## Crystals that contain antimony: lattice thermal conductivity at 300 K, shear modulus and mean nearest-neighbour distance

This table holds calculated values for 6 crystals that contain antimony. It gives their lattice thermal conductivity at 300 K, shear modulus and mean nearest-neighbour distance. PET-OMat-S in UPET was used.

<table>
<tr><th>crystal</th><th>lattice thermal conductivity at 300 K (W/(m K))</th><th>shear modulus (GPa)</th><th>mean nearest-neighbour distance (Å)</th></tr>
<tr><td>Ga3SbP2 (I-4m2)</td><td>19</td><td>37.57</td><td>2.46</td></tr>
<tr><td>Al5SbAs3P (R3m)</td><td>26</td><td>37.19</td><td>2.47</td></tr>
<tr><td>Al7Sb2As2P3 (R3m)</td><td>19</td><td>36.02</td><td>2.46</td></tr>
<tr><td>AlGa2Sb3 (I-4m2)</td><td>27</td><td>29.83</td><td>2.69</td></tr>
<tr><td>CaMg2Sb2 (P-3m1)</td><td>4</td><td>24.61</td><td>2.95</td></tr>
<tr><td>In6Sb5P (Pmm2)</td><td>7</td><td>19.90</td><td>2.78</td></tr>
</table>

- The shear modulus and the mean nearest-neighbour distance tend to move in opposite directions. A higher shear modulus mostly goes with a smaller mean nearest-neighbour distance.
- Compare Al5SbAs3P and Al7Sb2As2P3. Al5SbAs3P has a higher shear modulus, 37.19 GPa against 36.02 GPa. Yet its mean nearest-neighbour distance is larger, 2.47 Å against 2.46 Å.
- The mean shear modulus is 34.35 GPa for the crystals that contain aluminium. There are 3 of them. The mean for all other crystals is 27.36 GPa.